Formation energy and band gap for a set of crystals that contain selenium

For 12 crystals that contain selenium, the formation energy and band gap were calculated with r2SCAN, using GPAW 26.7.0, and are collected in the table below. The mean atomic mass is simply worked out from the formula, not obtained from the calculations.

\begin{tabular}{lrrrr}
\hline
crystal & structure & formation energy (eV/atom) & band gap (eV) & mean atomic mass (u) \\
\hline
Pb6Te3Se2S & Cm & -0.574 & 0.8 & 151.33 \\
Hf2Te3Se & Pm & -1.136 & 0.0 & 136.46 \\
Cd6Te5Se & Cmmm & -0.421 & 0.0 & 115.95 \\
Cd4Hg2TeSe5 & P3m1 & -0.568 & 0.0 & 114.44 \\
ZnPbSe2 & P4mm & -0.401 & 0.0 & 107.63 \\
CsLuSeS & P2\_1/m & -2.029 & 2.2 & 104.73 \\
OsSe4 & C2/m & -0.061 & 0.0 & 101.22 \\
CsRbSe & P4/nmm & -1.273 & 2.2 & 99.12 \\
Mg2ZnCd3Te2Se4 & Cm & -0.920 & 1.3 & 85.19 \\
GeSnSe4 & Imma & -0.271 & 0.0 & 84.54 \\
GaSe & I4/mcm & -0.482 & 0.3 & 74.35 \\
CdCu2SiSe4 & Ama2 & -0.347 & 0.0 & 72.93 \\
\hline
\end{tabular}

With -0.061 eV/atom, the formation energy of OsSe4 is the highest in the table. The formation energy of CsLuSeS, -2.029 eV/atom, is the lowest. There is a general trend in the table. When the formation energy is higher, the band gap is in most cases smaller. The trend does not hold for GaSe and Hf2Te3Se. Although GaSe has the higher formation energy, -0.482 eV/atom compared with -1.136 eV/atom, its band gap of 0.3 eV is larger than that of Hf2Te3Se, 0.0 eV.